# Minimum direct gaps: calculated values for crystals that contain selenium

For 9 crystals that contain selenium, the minimum direct gaps were calculated with GLLB-SC in GPAW. The results are listed in the table below. Before these calculations, the structures had been relaxed with a different method, rev-vdW-DF2. Unlike the calculated properties, the mean atomic mass requires nothing beyond the formula.

```
crystal             minimum direct gap (eV)  mean atomic mass (u)
ZrSeS (P3m1)                            2.2                 67.42
Sn2SeS (Pmc2_1)                         1.3                 87.11
PdPtSe2S2 (P-1)                         1.3                 87.26
GeSnTeSe (Pm)                           0.9                 99.48
Ti2Tl2AsPSe10 (Cm)                      1.3                 87.51
Mo2Te3Se (P3m1)                         1.1                108.95
ZrSn2SeS5 (P3m1)                        1.9                 63.10
Cu2WSe2S2 (P2)                          2.1                 76.14
W2SeS3 (P2_1/m)                         1.8                 90.47
```

The minimum direct gap is largest for ZrSeS (2.2 eV) and smallest for GeSnTeSe (0.9 eV). In most of the table, where the minimum direct gap is larger, the mean atomic mass is lower. The tendency does not hold for W2SeS3 and Sn2SeS. The minimum direct gap of W2SeS3, 1.8 eV, is larger than that of Sn2SeS, 1.3 eV, but its mean atomic mass, 90.47 u, is higher than the 87.11 u of Sn2SeS. Among the 6 crystals that contain sulfur, the minimum direct gap averages 1.8 eV, and among the others it averages 1.1 eV.